Effective hole masses for a set of crystals of four elements

Using SIESTA with BLYP, we calculated the effective hole masses of 14 crystals of four elements. The results are tabulated here. Unlike the other columns, the mean atomic mass comes from the formula alone.

\begin{tabular}{lrrr}
\hline
crystal & structure & hole mass (mₑ) & mean atomic mass (u) \\
\hline
Mg3ZnSi4N8 & P1 & 1.29 & 22.67 \\
MgZn3Si4N8 & P1 & 1.22 & 27.80 \\
SiGeN2O & Cc & 2.25 & 28.95 \\
Ca2ScNbO6 & P4/mmm & 1.50 & 31.40 \\
KLiNb2O6 & R3 & 1.85 & 32.78 \\
YAl2GaN4 & Pm & 2.75 & 33.58 \\
Ca2TiSnO6 & P4/mmm & 1.22 & 34.27 \\
SrHfSi3O9 & P-6c2 & 2.75 & 35.31 \\
YAlGa2N4 & Cmm2 & 1.52 & 38.92 \\
HfSi3PbO9 & P-6c2 & 1.26 & 43.85 \\
NaLaSn2O6 & I-42m & 1.35 & 49.53 \\
NaLaHf2O6 & I-42m & 1.29 & 61.49 \\
SrLa4PbO8 & Amm2 & 3.28 & 69.89 \\
ZnPbSeS & R3m & 1.37 & 95.90 \\
\hline
\end{tabular}

We see no systematic dependence of effective hole mass on mean atomic mass here. On average, effective hole mass is 1.29 mₑ for the 3 crystals that contain zinc and 1.91 mₑ for the rest. Some of these crystals exist only on paper, and calculations of this type cannot tell whether all of them can be made.